### Electron affinity and band gap computed for films with (110) faces

Calculated quantities: electron affinity and band gap. Set: 17 films with (110) faces. Method: LDA. Program: GPAW. Atomic positions and cell parameters were taken from a preceding PBEsol relaxation.

| crystal | crystal structure | film | electron affinity (eV) | band gap (eV) |
|---|---|---|---|---|
| TiSnS4(110) | Imma | 5.0 Å | 5.54 | 0.657 |
| Zn2SeO(110) | – | 8 Å, O at the surface | 5.31 | 0.461 |
| Cd2SeS(110) | P4/mmm | 5.5 Å | 5.00 | 0.505 |
| InAs(110) | zinc blende | 17.2 Å | 4.72 | 0.302 |
| GaAgTe2(110) | I-42d | 6.7 Å | 4.68 | 0.782 |
| InAlN2(110) | I-42d | 5.0 Å | 4.67 | 0.680 |
| PbTe(110) | rock salt | 11.4 Å | 4.56 | 0.206 |
| Hg2SeS(110) | Pmc2_1 | 3.7 Å | 4.50 | 0.969 |
| SnSe(110) | rock salt | 12.6 Å | 4.36 | 0.322 |
| AgGaS2(110) | I-42d | 4.0 Å | 4.05 | 2.443 |
| ZnS(110) | zinc blende | 5.7 Å | 3.93 | 2.311 |
| GaCuSe2(110) | I-42d | 4.0 Å | 3.78 | 1.829 |
| InP(110) | zinc blende | 4.2 Å | 3.77 | 1.716 |
| Sc2Si2O7(110) | C2/m | 5.1 Å | 3.69 | 3.577 |
| Na2Mg2SbAs(110) | Pmma | 9.0 Å | 3.46 | 0.794 |
| K2Tl3I5(110) | – | 15 Å, K at the surface | 3.19 | 1.756 |
| SiC(110) | zinc blende | 6.2 Å, H-capped | 2.96 | 2.372 |

The largest band gap in the table belongs to Sc2Si2O7(110) (3.577 eV), the smallest to PbTe(110) (0.206 eV). In general, where the electron affinity is larger, the band gap is smaller. The tendency does not hold for TiSnS4(110) compared with PbTe(110). Although the electron affinity of TiSnS4(110) is larger (5.54 eV against 4.56 eV), its band gap, 0.657 eV, is larger than the 0.206 eV of PbTe(110). Another exception occurs for AgGaS2(110) relative to Na2Mg2SbAs(110). Electron affinity: 4.05 eV for AgGaS2(110), 3.46 eV for Na2Mg2SbAs(110), so the electron affinity of AgGaS2(110) is larger. Band gap: 2.443 eV for AgGaS2(110), 0.794 eV for Na2Mg2SbAs(110), so the band gap of AgGaS2(110) is larger.